**Poisson's ratio and shear modulus of crystals of two elements**

Listed below are 10 crystals of two elements together with their Poisson's ratio and shear modulus, each obtained from a rev-vdW-DF2 calculation in CP2K.

| crystal | Poisson's ratio | shear modulus (GPa) |
|---|---|---|
| CdS (rock salt) | 0.29 | 35.79 |
| LuAl3 (Cu3Au type) | 0.18 | 64.65 |
| PtSi2 (Pnnm) | 0.29 | 73.14 |
| Sn3N4 (I-43d) | 0.29 | 46.96 |
| WC (wurtzite) | 0.39 | 64.89 |
| ZnSe (zinc blende) | 0.31 | 25.74 |
| LuZn (CsCl type) | 0.27 | 37.99 |
| Pd3Pb (Cu3Au type) | 0.34 | 45.82 |
| Ag3Pt (Cu3Au type) | 0.37 | 37.93 |
| Rb2Te (antifluorite) | 0.30 | 5.77 |

The shear modulus and the Poisson's ratio do not appear to be related in any consistent way here. At 0.39, the Poisson's ratio of WC exceeds that of every other entry, and at 0.18, the Poisson's ratio of LuAl3 is below all the rest.